# Crystals of space group Amm2 and their shear modulus and volume per atom

All entries are calculated values: the shear modulus and volume per atom of 8 crystals of space group Amm2, computed with PET-OMat-S using UPET.

```
crystal        shear modulus (GPa)  volume per atom (Å³)
TaMoSi3Ge                    137.8                  14.6
Mn2Fe5Ni                      64.5                  11.3
Y2Re4GeSnC2                   53.0                  17.2
Ca2Mg2ScHfGe4                 49.1                  21.2
Th3Co3SnPb2                   41.7                  22.0
Si5GeSnC                      28.5                  18.5
Cd2Hg2SeS3                    16.2                  27.5
La2AuPt3Sn4                   15.9                  23.8
```

Shear modulus and volume per atom are negatively correlated in this set: crystals whose shear modulus is higher mostly have a smaller volume per atom. TaMoSi3Ge and Mn2Fe5Ni run counter to this tendency. With 137.8 GPa, TaMoSi3Ge has a higher shear modulus than Mn2Fe5Ni with 64.5 GPa, but a larger volume per atom: 14.6 Å³ compared with 11.3 Å³. Among these crystals, Cd2Hg2SeS3 has the largest volume per atom (27.5 Å³) and Mn2Fe5Ni the smallest volume per atom (11.3 Å³).